For 8 films with (10-10) faces that contain copper, we calculated the density of states near the Fermi level and mean nearest-neighbour distance with PBEsol, using VASP. The results are collected in the table below.

```
crystal            crystal structure                     film  DOS within 0.2 eV of the Fermi level (states/eV per atom)  mean nearest-neighbour distance (Å)
Al9Ni2Cu7(10-10)                   –   7 Å, Ni at the surface                                                      0.354                                 2.41
Al2CoNiCu2(10-10)                  –   7 Å, Co at the surface                                                      0.826                                 2.41
Al2CuIr(10-10)                P6_3mc                   10.8 Å                                                      0.336                                 2.47
AlCu(10-10)                     R-3m                    5.6 Å                                                      0.386                                 2.48
Cu3AuSn4(10-10)                P-3m1                    3.6 Å                                                      0.441                                 2.57
CuAuSb2(10-10)                 P-3m1                    3.7 Å                                                      0.247                                 2.63
CuBi(10-10)                NiAs type                   11.3 Å                                                      0.311                                 2.63
CuAg3(10-10)                       –  10 Å, Cu at the surface                                                      0.297                                 2.69
```

The mean nearest-neighbour distance and the density of states near the Fermi level largely run against each other here: a larger mean nearest-neighbour distance usually comes with a lower density of states near the Fermi level. One departure concerns Cu3AuSn4(10-10) and Al9Ni2Cu7(10-10). With 2.57 Å, Cu3AuSn4(10-10) has a larger mean nearest-neighbour distance than Al9Ni2Cu7(10-10) with 2.41 Å, but its density of states near the Fermi level is higher: 0.441 states/eV per atom compared with 0.354 states/eV per atom. Al2CoNiCu2(10-10) has the highest density of states near the Fermi level in the table, at 0.826 states/eV per atom, and CuAuSb2(10-10) has the lowest density of states near the Fermi level, at 0.247 states/eV per atom.